The table below lists the substitution energy and distance to the site's neighbours of 17 molybdenum-doped crystals, all calculated with r2SCAN in VASP.

```
crystal    crystal structure                      defect  substitution energy (eV)  mean distance to neighbours (Å)
TiB2                  P6/mmm  Mo-doped, cell of 24 atoms                      2.09                           2.3881
TaNb2CN2                P3m1  Mo-doped, cell of 24 atoms                      0.97                           2.2032
Zr2NbC2N               P-3m1  Mo-doped, cell of 24 atoms                      1.42                           2.2733
Nb2VCN2                P-6m2  Mo-doped, cell of 24 atoms                      0.64                           2.1421
CdSb2O6                P-31m  Mo-doped, cell of 27 atoms                     −0.92                           1.9750
NbC                rock salt  Mo-doped, cell of 32 atoms                      1.52                           2.2319
TaNbCo6                Fm-3m  Mo-doped, cell of 32 atoms                      0.91                           2.5130
Nb2PC               P6_3/mmc  Mo-doped, cell of 32 atoms                      1.41                           2.1933
ZrTi3N4                Pm-3m  Mo-doped, cell of 32 atoms                      2.77                           2.1503
ZrTiN2                  R-3m  Mo-doped, cell of 28 atoms                      2.96                           2.2447
Ba2ZnWO6               Fm-3m  Mo-doped, cell of 40 atoms                      0.95                           1.9288
ZrHfCN                  P3m1  Mo-doped, cell of 36 atoms                      2.25                           2.2550
YNbO4                   P2/c  Mo-doped, cell of 24 atoms                      3.30                           1.8927
VSe                     Cmcm  Mo-doped, cell of 32 atoms                      2.48                           2.6471
W3Si5Ge                 Fmm2  Mo-doped, cell of 27 atoms                     −0.51                           2.6262
Zr2Hf2C3N               R-3m  Mo-doped, cell of 32 atoms                      3.27                           2.2855
ZrV2             cubic Laves  Mo-doped, cell of 24 atoms                     −0.28                           2.9994
```

The distance to the site's neighbours does not follow the substitution energy in any obvious way here. If we split the table, the 3 crystals that contain titanium come to a mean substitution energy of 2.61 eV, and the remaining ones to 1.24 eV. The substitution energy is highest for Mo-doped YNbO4, at 3.30 eV, and lowest for Mo-doped CdSb2O6, at −0.92 eV.

We treat the defects as neutral and take their energies for atoms exchanged with the pure elements.